The table lists maximum zone-centre phonon frequency without LO shift, density and minimum optical phonon frequency for 14 crystals of space group Imm2. All values were obtained from PET-OMAD-S calculations in UPET 0.3.1.

| crystal | max. phonon at Γ, no LO shift (cm⁻¹) | density (g/cm³) | min. optical phonon at Γ (cm⁻¹) |
|---|---|---|---|
| LuYGaN3 | 560 | 8.5 | -161 |
| Zr3Ge4Sn2C | 500 | 5.4 | -65 |
| BaZrSi2Ge2 | 428 | 5.5 | -31 |
| BiSb3Te5Se | 147 | 7.1 | 14 |
| GaIn2As3 | 243 | 5.5 | 49 |
| Ga3Sb2As | 246 | 5.5 | 56 |
| GaIn2P3 | 355 | 4.6 | 65 |
| Al2InP3 | 433 | 3.3 | 83 |
| Hf4NbC3N2 | 644 | 12.4 | 98 |
| GaIn2N3 | 608 | 6.7 | 101 |
| Ta3Nb5N8 | 664 | 11.1 | 106 |
| ZrHfNbN3 | 556 | 10.0 | 119 |
| HfTaNbC3 | 648 | 11.9 | 130 |
| Ti2RuMoN2 | 612 | 7.8 | 163 |

Across the set, maximum zone-centre phonon frequency without LO shift spans 147 cm⁻¹ (BiSb3Te5Se) to 664 cm⁻¹ (Ta3Nb5N8). A higher maximum zone-centre phonon frequency without LO shift mostly goes with a higher density, though not in every case. An exception is Zr3Ge4Sn2C, whose maximum zone-centre phonon frequency without LO shift of 500 cm⁻¹ exceeds that of BiSb3Te5Se (147 cm⁻¹), yet whose density (5.4 g/cm³) is lower than that of BiSb3Te5Se (7.1 g/cm³). Where the table lists a negative phonon frequency, the frequency is imaginary. This result implies that the crystal is not stable in the structure considered.